**Poisson's ratio and minimum optical phonon frequency of crystals that contain hafnium**

Here we look at 13 crystals that contain hafnium. For each one, the table gives the Poisson's ratio and minimum optical phonon frequency, calculated with rVV10 using the unnamed plane-wave code.

```
crystal,structure,Poisson's ratio,min. optical phonon at Γ (cm⁻¹)
HfPdTe4,P2/m,0.34,-51.8
Hf3TiTe8,R-3m,0.30,19.8
HfIn2Se3,P2_1/m,0.29,34.9
HfPtSe4,P2/m,0.28,-74.5
HfPdS4,P2/m,0.28,-41.9
HfPtS4,P2/m,0.27,-69.3
HfSnSe2S2,P3m1,0.26,19.2
HfTi2Se6,P-31m,0.25,64.4
Hf2TeSe2S,P3m1,0.24,20.8
ZrHf2Se4S2,Cm,0.24,52.2
Hf3TaSe6S2,P2/m,0.23,46.5
Hf3NbS8,P-3m1,0.23,60.8
Hf3Te5Se,R3,0.22,53.2
```

As a rule, crystals with a higher minimum optical phonon frequency have a lower Poisson's ratio, though the rule does not hold in every case. We can see an exception when we compare Hf3TiTe8 with HfPtS4. Hf3TiTe8 has the higher minimum optical phonon frequency (19.8 cm⁻¹ against −69.3 cm⁻¹), and yet its Poisson's ratio of 0.30 is higher than the 0.27 of HfPtS4. Let us look at one more case that does not follow the pattern. For HfTi2Se6 the minimum optical phonon frequency is 64.4 cm⁻¹ and for Hf3TaSe6S2 it is 46.5 cm⁻¹, so HfTi2Se6 has the higher minimum optical phonon frequency. Even so, its Poisson's ratio of 0.25 is higher than the value of 0.23 for Hf3TaSe6S2. On average, the Poisson's ratio is 0.25 for the 8 crystals that contain selenium and 0.28 for all the others. The crystal with the highest Poisson's ratio is HfPdTe4 (0.34), and the one with the lowest Poisson's ratio is Hf3Te5Se (0.22). In this table, a negative phonon frequency is how an imaginary frequency is written. An imaginary frequency tells us that the structure is not stable in this form.